### Band gap and surface energy of films that contain phosphorus

Using GPAW 26.7.0 with PBEsol, we calculated the band gap and surface energy for 17 films that contain phosphorus. The table shows what came out.

| crystal | crystal structure | film | band gap (eV) | surface energy (J/m²) |
|---|---|---|---|---|
| AlPO4(001) | P2_1 | 4.5 Å | 5.7 | 0.452 |
| AlIn4As2P3(010) | Cm | 4.2 Å | 1.7 | 0.567 |
| In2SbP(11-20) | P3m1 | 4.4 Å | 1.6 | 0.381 |
| In4SbAsP2(010) | Cm | 4.3 Å | 1.5 | 0.450 |
| In4AsP3(010) | Cm | 8.4 Å | 1.4 | 0.571 |
| HgP2(11-20) | P6_3/mmc | 4.9 Å | 0.9 | 0.556 |
| Al2SbP(11-20) | R3m | 8.2 Å | 0.8 | 0.633 |
| K4HgP2(11-20) | R-3m | 14.0 Å | 0.6 | 0.313 |
| CeRuPO(100) | P4/nmm | 4.0 Å | 0.0 | 1.624 |
| MgGeAsP(11-20) | R3m | 6.0 Å | 0.0 | 0.476 |
| TaAsP(100) | C2/m | 8.0 Å | 0.0 | 1.628 |
| NiMoP2(11-20) | P6_3/mmc | 5.0 Å | 0.0 | 2.128 |
| NbPSe(100) | Immm | 5.1 Å | 0.0 | 1.429 |
| B3PN2(11-20) | P3m1 | 8.3 Å | 0.0 | 0.576 |
| CaFe2AsP(100) | I4mm | 3.9 Å | 0.0 | 1.651 |
| Nb2AsP(100) | Imm2 | 8.4 Å | 0.0 | 2.723 |
| CeRh2P2(100) | P4/nmm | 8.2 Å | 0.0 | 1.412 |

- Crystals with a larger band gap mostly have a lower surface energy.
- AlIn4As2P3(010) and K4HgP2(11-20) go against this. Although AlIn4As2P3(010) has the larger band gap of the two, 1.7 eV against 0.6 eV, its surface energy is higher, 0.567 J/m² against 0.313 J/m².
- We find a further case in Al2SbP(11-20) and MgGeAsP(11-20). With 0.8 eV, the band gap of Al2SbP(11-20) is larger than the 0.0 eV of MgGeAsP(11-20), yet the surface energy of Al2SbP(11-20), 0.633 J/m², is higher than that of MgGeAsP(11-20), 0.476 J/m².